# Table of mean nearest-neighbour distance and density of states near the Fermi level for films with (100) faces

The table lists the mean nearest-neighbour distance and density of states near the Fermi level of 8 films with (100) faces, as calculated with PBEsol in VASP.

\begin{tabular}{lrrrr}
\hline
crystal & crystal structure & film & mean nearest-neighbour distance (Å) & DOS within 0.2 eV of the Fermi level (states/eV per atom) \\
\hline
GaSb(100) & I-4m2 & 10.9 Å & 2.86 & 0.4 \\
NbWMoSi6(100) & Fmm2 & 6.8 Å & 2.56 & 0.8 \\
MoSi2(100) & I4/mmm & 6.4 Å & 2.53 & 0.7 \\
TiMoSi2(100) & Imm2 & 9.2 Å & 2.51 & 0.5 \\
NiPd(100) & – & 13 Å, Pd at the surface & 2.50 & 1.6 \\
CsCoCuS2(100) & I-4m2 & 5.7 Å & 2.43 & 0.6 \\
Ti4CN(100) & I-4m2 & 4.2 Å & 2.06 & 0.8 \\
LiNiO2(100) & C2/m & 7.1 Å & 1.86 & 0.5 \\
\hline
\end{tabular}

Sorting by the mean nearest-neighbour distance does not bring the density of states near the Fermi level into any recognisable order.